Effective hole mass and volume per atom of crystals of 5 elements: calculated values

Below are 9 crystals of 5 elements. Their effective hole mass and volume per atom were computed at the PBE level with Quantum ESPRESSO.

```
crystal              hole mass (mₑ)  volume per atom (Å³)
CuAg2TeS3I (Cm)               0.803                 25.37
SrCaWMoO8 (I-4)               2.499                 14.27
Al4Ga2SbAs4P (C222)           0.189                 24.13
Na2LiC3N3O3 (Cm)              2.575                 14.09
CsKAgSbCl6 (F-43m)            0.422                 31.29
Cs2SnPbBr3Cl3 (Pm)            0.208                 38.47
BaCaYAsO6 (F-43m)             1.396                 13.62
MgZnCd2Se2S2 (Fmm2)           0.328                 25.54
ZrHfTiGeO8 (I-4)              2.215                 10.75
```

Next we compare the effective hole mass with the volume per atom. Crystals with a larger effective hole mass mostly have a smaller volume per atom. An exception to the trend: CsKAgSbCl6 has a larger effective hole mass than Al4Ga2SbAs4P (0.422 mₑ against 0.189 mₑ), but a larger volume per atom (31.29 Å³ against 24.13 Å³). Look at the column for the volume per atom. Its largest entry, 38.47 Å³, is that of Cs2SnPbBr3Cl3. Its smallest entry, 10.75 Å³, is that of ZrHfTiGeO8. The mean volume per atom depends on the group. It is 13.18 Å³ for the 4 crystals that contain oxygen. It is 28.96 Å³ for those that do not.